A table of band gap and electron affinity for films with (001) faces

Using VASP 6.6.1 with PBE, we calculated the band gap and electron affinity of 13 films with (001) faces. The results are tabulated here. All structures had previously been relaxed at the PBEsol level.

```
crystal,crystal structure,film,band gap (eV),electron affinity (eV)
HfO2(001),I4_1/amd,10.5 Å,3.6,2.264
ZrHfO4(001),P2_1/c,10.7 Å,3.6,2.940
SnF2(001),P4_12_12,10.3 Å,2.9,2.499
Mg2ZnO3(001),I4/mmm,6.3 Å,2.1,2.381
RbAuTe(001),Pmma,7.2 Å,1.3,2.347
Si(001),diamond,"10.9 Å, H-capped",1.2,3.840
Na3SbSe4(001),I-43m,14.8 Å,1.2,4.476
SiGe(001),C2/c,"11.1 Å, H-capped",1.2,3.676
GeSnO4(001),–,"8 Å, O at the surface",1.0,6.247
PbS(001),rock salt,14.8 Å,0.7,3.468
SnO2(001),P4_2/mnm,8.0 Å,0.6,5.779
InSb(001),Pa-3,7.9 Å,0.5,3.908
Hf3Ta2O10(001),–,"8 Å, Ta at the surface",0.2,3.163
```

Electron affinities range from 2.264 eV for HfO2(001) to 6.247 eV for GeSnO4(001). The data show a tendency for band gap to be smaller where electron affinity is larger.

An exception is Na3SbSe4(001), whose electron affinity of 4.476 eV exceeds that of Hf3Ta2O10(001) (3.163 eV), yet whose band gap (1.2 eV) is larger than that of Hf3Ta2O10(001) (0.2 eV). Crystals that contain tin (3 in total) have a mean electron affinity of 4.842 eV, against 3.246 eV for the others.